Surface energy and minimum direct gap in films with (110) faces that contain oxygen

We use the unnamed code to calculate, with r2SCAN, the surface energy and minimum direct gap of 13 films with (110) faces that contain oxygen. The table collects the results.

| crystal | crystal structure | film | surface energy (J/m²) | minimum direct gap (eV) |
|---|---|---|---|---|
| TiO2(110) | rutile | 6.5 Å | 0.510 | 2.817 |
| V2Cd2O7(110) | C2/m | 16.6 Å | 0.536 | 3.144 |
| SnSiO4(110) | C222_1 | 15.3 Å | 0.608 | 3.463 |
| ZnCdO2(110) | P4/mmm | 4.6 Å | 0.649 | 2.111 |
| ZrTiO4(110) | C2/m | 11.0 Å | 0.834 | 3.729 |
| SnPbO3(110) | Cmcm | 6.2 Å | 0.863 | 2.201 |
| MgZn4O5(110) | I4/mmm | 4.3 Å | 0.882 | 2.244 |
| WSiO4(110) | I4_1md | 4.3 Å | 0.960 | 0.901 |
| InHO2(110) | Pmn2_1 | 13.6 Å | 1.077 | 2.173 |
| Y2Si2O7(110) | C2/m | 16.3 Å | 1.126 | 4.869 |
| BSbO4(110) | I4_1/amd | 6.7 Å | 1.377 | 2.091 |
| SiO2(110) | rutile | 15.0 Å | 1.428 | 4.779 |
| MgO(110) | rock salt | 10.4 Å | 2.485 | 2.687 |

In this table, the surface energy and the minimum direct gap show no clear relation.